### Calculated band gap and effective hole mass of crystals that contain tantalum

Below are 6 crystals that contain tantalum. Their band gap and effective hole mass were calculated using r2SCAN as implemented in GPAW 26.7.0. Relaxation of the structures had been done with PBE ahead of these runs.

| crystal | band gap (eV) | hole mass (mₑ) |
|---|---|---|
| LaTaO4 (P-4m2) | 2.44 | 7.554 |
| NaLiTa2O6 (R3) | 3.79 | 2.726 |
| Ta2O5 (Cmmm) | 2.60 | 2.195 |
| KLiTa2O6 (R3) | 3.14 | 1.645 |
| LuTaO4 (P-4m2) | 2.48 | 1.572 |
| YTaO4 (P-4m2) | 2.84 | 1.411 |

The effective hole mass ranges from 1.411 mₑ for YTaO4 to 7.554 mₑ for LaTaO4. We see no obvious link between effective hole mass and band gap in this set.